## Table of band gap, refractive index and volume per atom for crystals of three elements

The table lists band gap, refractive index and volume per atom for 9 crystals of three elements. All values are calculated with PBE in VASP 6.6.1.

```
crystal                    band gap (eV)  long-wavelength refractive index  volume per atom (Å³)
GeC2N4 (Pn-3m)                     4.442                             1.563                  23.5
HfTiO4 (Pnc2)                      3.102                             2.387                  11.5
BaTiO3 (Amm2)                      2.343                             2.358                  13.6
RbNaH2 (P4/mmm)                    2.077                             1.748                  21.8
CaZn3S4 (Amm2)                     1.979                             2.275                  23.8
AlGa2P3 (Cmc2_1)                   1.621                             3.092                  20.9
YHSe (P-6m2)                       1.534                             2.964                  16.7
KNbO3 (cubic perovskite)           1.512                             2.558                  13.0
HfGeO3 (cubic perovskite)          1.440                             2.859                  13.7
```

Band gap tends to fall as refractive index rises in this table. HfTiO4 and RbNaH2 go against this. HfTiO4 has the higher refractive index (2.387 against 1.748) but a larger band gap (3.102 eV against 2.077 eV). Refractive index is highest for AlGa2P3 (3.092) and lowest for GeC2N4 (1.563).